Point defects in crystals that contain nitrogen and their defect formation energy, outward shift of the neighbours and maximum shift of a host atom

For 7 point defects in crystals that contain nitrogen, the defect formation energy, outward shift of the neighbours and maximum shift of a host atom were calculated with PET-OMat-S, using UPET. The results are given in the following table.

```
crystal      crystal structure                                              defect  defect formation energy (eV)  mean outward shift of neighbours (Å)  max. shift of a host atom (Å)
Y2InN3                  I4/mmm  N vacancy (next to 1 In and 5 Y), cell of 29 atoms                         2.371                                 0.067                          0.148
ZrHfCN                    P3m1                         C vacancy, cell of 35 atoms                         1.020                                 0.082                          0.148
TiMo3N4               P6_3/mmc                        Ti vacancy, cell of 31 atoms                         4.210                                 0.047                          0.129
Ti4NbN5                   R-3m   Nb-on-Ti antisite (site 2 of 2), cell of 40 atoms                         1.640                                 0.052                          0.098
NbW2CN2                   P3m1   W vacancy (next to 3 C and 3 N), cell of 23 atoms                         2.785                                 0.077                          0.090
Al5GaAs3P2N                 Cm    P-on-As antisite (site 2 of 3), cell of 36 atoms                        -0.332                                -0.065                          0.077
HfWCN                     P3m1                         C vacancy, cell of 35 atoms                         2.689                                 0.015                          0.030
```

The outward shift of the neighbours and the maximum shift of a host atom tended to rise together: where the outward shift of the neighbours was larger, the maximum shift of a host atom was usually larger as well. An exception to this tendency was the W vacancy in NbW2CN2: its outward shift of the neighbours was larger than that of the Ti vacancy in TiMo3N4 (0.077 Å against 0.047 Å), yet its maximum shift of a host atom was smaller (0.090 Å against 0.129 Å). The outward shift of the neighbours was largest for the C vacancy in ZrHfCN, at 0.082 Å, and smallest for the P-on-As antisite in Al5GaAs3P2N, at -0.065 Å.

Only neutral defects were considered, and the pure elements served as the reservoir for exchanged atoms.